15 crystals of two elements with their band gaps, calculated with PBE in PySCF 2.15.1. Prior structure relaxation: r2SCAN. Unlike the other columns, mean atomic mass follows directly from the formula.

```
crystal  structure  band gap (eV)  mean atomic mass (u)
HgTe        P3_121           0.69                164.09
BaTe     rock salt           1.48                132.47
CsI      CsCl type           3.76                129.91
Ta3Si5      P4/mmm           0.00                 85.41
BaS      rock salt           2.27                 84.70
CaTe     rock salt           1.84                 83.84
CuRh          Cmmm           0.00                 83.23
ZnSe     NiAs type           0.00                 72.18
SrS      rock salt           2.85                 59.84
SiGe          Pmm2           0.54                 50.36
SiGe         P-6m2           0.34                 50.36
CaS      rock salt           2.73                 36.07
Cu2O3        Pn-3m           0.00                 35.02
Si3C          P3m1           0.00                 24.07
MgO      rock salt           4.73                 20.15
```

CaS 2.73 eV, SrS 2.85 eV, BaS 2.27 eV: only one element changes, down a group, and band gap does not move one way only. No clear link between band gap and mean atomic mass appears here. 4 crystals contain silicon. Their mean band gap is 0.22 eV, that of the others 1.85 eV.